Density of states near the Fermi level, work function and mean nearest-neighbour distance in single layers, computed values

Using VASP with PBEsol, density of states near the Fermi level, work function and mean nearest-neighbour distance were calculated for 10 single layers. The table gives the results.

```
crystal     DOS within 0.2 eV of the Fermi level (states/eV per atom)  work function (eV)  mean nearest-neighbour distance (Å)
CoPd5Br2                                                          1.2                4.99                                 2.64
NbSnTe4                                                           0.3                4.92                                 2.81
ZrHfBi2ICl                                                        0.5                4.38                                 2.75
CuCl2                                                             0.9                6.36                                 2.26
CrCuO4                                                            0.4                6.98                                 1.82
TiVTe4                                                            0.6                4.77                                 2.70
ZrTiSn2Te8                                                        0.5                5.07                                 2.81
Ti2Se3S                                                           0.2                5.42                                 2.48
HfWS4                                                             0.5                6.05                                 2.44
Al2Te3                                                            0.3                5.29                                 2.74
```

In general, the mean nearest-neighbour distance falls as the work function rises, with a few departures. Compare ZrTiSn2Te8 with TiVTe4. The work function of ZrTiSn2Te8 is 5.07 eV, that of TiVTe4 4.77 eV, and yet the mean nearest-neighbour distance of ZrTiSn2Te8 (2.81 Å) is larger than that of TiVTe4 (2.70 Å).